### Debye temperature and minimum optical phonon frequency of crystals that contain arsenic, calculated values

We report the Debye temperature and minimum optical phonon frequency of 17 crystals that contain arsenic. Each value was calculated with MACE-MPA-0, as implemented in MACE.

| crystal | structure | elastic Debye temperature (K) | min. optical phonon at Γ (cm⁻¹) |
|---|---|---|---|
| Al3B3AsP5 | Pmm2 | 489 | 76 |
| TaAg2AsO6 | R-3 | 461 | 73 |
| VMoGe3As | Cm | 438 | 75 |
| TiMnAsP | P3m1 | 409 | 177 |
| Al3As2P | Cmc2_1 | 394 | 89 |
| Al4SbAsP2 | R3m | 377 | 54 |
| TaNb3Sb2As2 | Cm | 368 | 88 |
| Ce2AsP | R-3m | 302 | 110 |
| TiIrAs | half-Heusler | 269 | 171 |
| ZnBeSn2As4 | I-42m | 268 | 72 |
| InBAsP | Pm | 266 | 52 |
| AlGa3Sb3As | Amm2 | 249 | 47 |
| MgAgAsS3 | Cc | 228 | 43 |
| InBSbAs | R3m | 224 | 58 |
| Mg3Si2GeAs6 | P31m | 219 | 55 |
| GaIn5Sb3As3 | Cm | 199 | 37 |
| BaInAuAs2 | P3m1 | 177 | 45 |

Al3B3AsP5 has the highest Debye temperature in the table, and BaInAuAs2 has the lowest Debye temperature. The minimum optical phonon frequency mostly increases together with the Debye temperature. TaAg2AsO6 departs from this trend. Its Debye temperature is higher than that of TiIrAs (461 K against 269 K), yet its minimum optical phonon frequency is lower (73 cm⁻¹ against 171 cm⁻¹). For the 4 crystals that contain indium, the mean Debye temperature is 216 K. The remaining crystals average 344 K. TiIrAs and InBAsP are close in Debye temperature (269 K versus 266 K) but differ clearly in minimum optical phonon frequency (171 cm⁻¹ versus 52 cm⁻¹).